Crystals that contain tellurium: band gaps

For 9 crystals that contain tellurium, the band gaps below were calculated with PBEsol+D3 in GPAW. The structures had been relaxed beforehand with a different method, PBEsol. The mean atomic mass is not a calculated result. It follows from the formula.

```
crystal     structure  mean atomic mass (u)  band gap (eV)
Cd2TeS            R3m                  96.1           0.00
Cd2HgTe2Se       P3m1                 126.6           0.00
Hg2TeS            R3m                 140.2           0.00
Zn2TeS            R3m                  72.6           0.27
CdHg5Te6           P1                 156.7           0.35
In2Te3         I4_1md                 122.5           1.25
MgZnTe2          P3m1                  86.2           1.29
Be4Te3Se        P-43m                  62.2           2.91
Be4TeSe3        P-43m                  50.1           3.61
```

Crystals with a larger band gap mostly have a lower mean atomic mass. CdHg5Te6 breaks this tendency: its band gap is larger than that of Cd2TeS (0.35 eV against 0.00 eV), yet its mean atomic mass is higher (156.7 u against 96.1 u). Averaged over the 3 crystals that contain selenium, the band gap is 2.17 eV, against 0.53 eV for the others.